Cadmium-doped crystals: substitution energy and change in volume per atom

The table lists the substitution energy and change in volume per atom of 12 cadmium-doped crystals, calculated with PET-OMAD-S in UPET.

```
crystal     crystal structure                      defect  substitution energy (eV)  change in volume (%)
Mg3Zn2O5               I4/mmm  Cd-doped, cell of 50 atoms                     4.065                 1.708
AlRh3                P6_3/mmc  Cd-doped, cell of 24 atoms                     2.494                 1.558
AlCo2Si2                P-3m1  Cd-doped, cell of 45 atoms                     2.376                 1.378
NaLuS2                   R-3m  Cd-doped, cell of 28 atoms                     1.978                -1.598
Al5Mo                  P6_322  Cd-doped, cell of 36 atoms                     1.070                 1.071
Ni4CuAuSn2               R-3m  Cd-doped, cell of 32 atoms                     0.673                -0.148
TiAl6Mo                  C2/m  Cd-doped, cell of 24 atoms                     0.661                 1.286
AlGa2Sb3                 P3m1  Cd-doped, cell of 36 atoms                     0.620                 0.759
InAs              zinc blende  Cd-doped, cell of 32 atoms                     0.559                -0.127
In                        fcc  Cd-doped, cell of 27 atoms                     0.058                -0.643
InAuTe2                  P3m1  Cd-doped, cell of 36 atoms                    -0.317                -0.547
La2Mg17              P6_3/mmc  Cd-doped, cell of 38 atoms                    -0.426                -0.580
```

- The substitution energy ranges from -0.426 eV for Cd-doped La2Mg17 to 4.065 eV for Cd-doped Mg3Zn2O5.
- A larger change in volume per atom tends to go with a higher substitution energy.
- Compare Cd-doped InAs with Cd-doped NaLuS2: change in volume per atom -0.127 % against -1.598 %, substitution energy 0.559 eV against 1.978 eV. The change in volume per atom of Cd-doped InAs is larger, and still its substitution energy is lower.
- The mean substitution energy is 0.100 eV among the 3 crystals that contain indium and 1.501 eV among the rest.